### Debye temperature, elastic constant C13 and mean nearest-neighbour distance of crystals that contain potassium

Each row is one of 14 crystals that contain potassium. The Debye temperature, elastic constant C13 and mean nearest-neighbour distance come from calculations with PBEsol. The program was VASP.

| crystal | structure | elastic Debye temperature (K) | C13 (GPa) | mean nearest-neighbour distance (Å) |
|---|---|---|---|---|
| K2MgF4 | I4/mmm | 421 | 28.0 | 2.168 |
| KLiS | P6_3/mmc | 385 | 15.3 | 2.695 |
| KMgP | P4/nmm | 361 | 18.6 | 2.877 |
| KLiTa2O6 | R3 | 294 | 15.8 | 2.018 |
| K2NiO2 | I4/mmm | 291 | 20.1 | 2.093 |
| KLaS2 | R-3m | 281 | 23.4 | 2.966 |
| KC | I4_1/acd | 258 | 13.1 | 2.123 |
| K2PdF4 | P4/mmm | 247 | 13.1 | 2.189 |
| K4BeP2 | R-3m | 239 | 7.7 | 2.720 |
| KAsF6 | R-3m | 212 | 8.8 | 1.901 |
| K4ZnAsP | R3m | 198 | 8.2 | 2.846 |
| KNaTe | P4/nmm | 182 | 13.2 | 3.244 |
| K2CuBr4 | P4/mmm | 147 | 7.0 | 2.680 |
| K4CdBi2 | R-3m | 115 | 5.5 | 3.233 |

Here elastic constant C13 and Debye temperature mostly rise together. A higher elastic constant C13 usually comes with a higher Debye temperature. KLaS2 is an exception. Its elastic constant C13 is higher than that of KLiS (23.4 GPa against 15.3 GPa). Yet its Debye temperature is lower: 281 K against 385 K. K2MgF4 has the highest Debye temperature in the table, at 421 K. K4CdBi2 has the lowest Debye temperature, at 115 K.